## Results for crystals of space group P3m1: minimum direct gaps

The values below are minimum direct gaps of 16 crystals of space group P3m1, computed with PBE as implemented in FLEUR. The crystal structures were relaxed beforehand with a different method, rev-vdW-DF2. The mean atomic mass is not a calculated result but follows from the formula.

| crystal | mean atomic mass (u) | minimum direct gap (eV) |
|---|---|---|
| W4Te7Se | 142 | 0.660 |
| W2Te3Se | 138 | 0.851 |
| GeBiSb3Te7 | 128 | 0.194 |
| InGe2BiTe5 | 123 | 0.638 |
| GeBi3SbSe7 | 115 | 0.213 |
| Mo4Te7Se | 113 | 0.640 |
| Ge2SbAsTe5 | 109 | 0.262 |
| ScGe2SbTe5 | 106 | 0.420 |
| AgBiS2 | 95 | 1.606 |
| GaGe2BiSe5 | 91 | 0.399 |
| GeBi3SbS7 | 87 | 0.555 |
| Ge2SbAsSe5 | 82 | 0.195 |
| ScGe2SbSe5 | 79 | 0.654 |
| Ge2SbAsS5 | 56 | 0.499 |
| GaGe2SbS5 | 55 | 0.532 |
| ScGe2SbS5 | 52 | 0.828 |

Sorting by mean atomic mass gives no clear order in minimum direct gap. The 12 crystals that contain germanium have a mean minimum direct gap of 0.449 eV, the others a mean of 0.939 eV. The minimum direct gap ranges from 0.194 eV for GeBiSb3Te7 to 1.606 eV for AgBiS2. Down one group, with everything else unchanged, the minimum direct gap changes direction along the way: Ge2SbAsS5 0.499 eV, Ge2SbAsSe5 0.195 eV, Ge2SbAsTe5 0.262 eV.

These calculations do not show whether all of these crystals can be made, and some exist only on paper.